I used VASP 6.6.1 with SCAN to calculate the effective electron mass, lattice parameter a and density of 10 crystals with the cubic perovskite structure. The table collects the results.

| crystal | electron mass (mₑ) | a (Å) | density (g/cm³) |
|---|---|---|---|
| MgTiO3 | 0.34 | 3.81 | 3.61 |
| BaTiO3 | 0.64 | 4.00 | 6.03 |
| SnPbO3 | 0.27 | 4.07 | 9.19 |
| HfPbO3 | 0.28 | 4.10 | 10.41 |
| ZrSnO3 | 0.26 | 4.14 | 6.03 |
| SrZrO3 | 0.51 | 4.14 | 5.29 |
| CsGeCl3 | 0.17 | 5.25 | 3.57 |
| CsGeBr3 | 0.11 | 5.52 | 4.41 |
| CsGeI3 | 0.08 | 5.91 | 4.72 |
| CsPbBr3 | 0.22 | 5.92 | 4.65 |

Crystals with a larger lattice parameter a mostly have a smaller effective electron mass. One deviation concerns SrZrO3 and SnPbO3: with 4.14 Å against 4.07 Å, SrZrO3 has the larger lattice parameter a, yet its effective electron mass, 0.51 mₑ, is larger than the 0.27 mₑ of SnPbO3.